Calculated formation energy and net spin moment per atom of crystals that contain hafnium

For 10 crystals that contain hafnium, the formation energy and net spin moment per atom were calculated with PBEsol, using VASP. The results are given in the table below. The mean atomic mass follows from the chemical formula alone and is not a result of the calculations.

```json
[
  {"crystal": "Zr2HfTaFe8 (P3m1)", "formation energy (eV/atom)": -0.286, "net moment per atom (μB)": 0.85, "mean atomic mass (u)": 82.39},
  {"crystal": "HfTi2NbO8 (Cmm2)", "formation energy (eV/atom)": -3.134, "net moment per atom (μB)": 0.07, "mean atomic mass (u)": 41.26},
  {"crystal": "HfTi2WO8 (C222)", "formation energy (eV/atom)": -2.885, "net moment per atom (μB)": 0.13, "mean atomic mass (u)": 48.84},
  {"crystal": "Hf3VN4 (Cmmm)", "formation energy (eV/atom)": -1.756, "net moment per atom (μB)": 0.13, "mean atomic mass (u)": 80.31},
  {"crystal": "Hf3V2N5 (Immm)", "formation energy (eV/atom)": -1.620, "net moment per atom (μB)": 0.25, "mean atomic mass (u)": 70.74},
  {"crystal": "HfTi2NbO8 (C222)", "formation energy (eV/atom)": -3.133, "net moment per atom (μB)": 0.04, "mean atomic mass (u)": 41.26},
  {"crystal": "HfV3O8 (Pm)", "formation energy (eV/atom)": -2.648, "net moment per atom (μB)": 0.25, "mean atomic mass (u)": 38.28},
  {"crystal": "ZrHfV2O8 (P422)", "formation energy (eV/atom)": -2.972, "net moment per atom (μB)": 0.17, "mean atomic mass (u)": 41.63},
  {"crystal": "HfMnO3 (R3c)", "formation energy (eV/atom)": -2.680, "net moment per atom (μB)": 1.00, "mean atomic mass (u)": 56.29},
  {"crystal": "YHf3Mn3Ge6 (P6mm)", "formation energy (eV/atom)": -0.318, "net moment per atom (μB)": 0.42, "mean atomic mass (u)": 94.23}
]
```

The net spin moment per atom ranges from 0.04 μB for HfTi2NbO8 (C222) to 1.00 μB for HfMnO3. On the whole, a higher formation energy goes together with a larger net spin moment per atom in this table. An exception is found in Hf3V2N5 and HfMnO3: although the formation energy of Hf3V2N5 is higher (-1.620 eV/atom against -2.680 eV/atom), its net spin moment per atom is smaller than that of HfMnO3 (0.25 μB against 1.00 μB).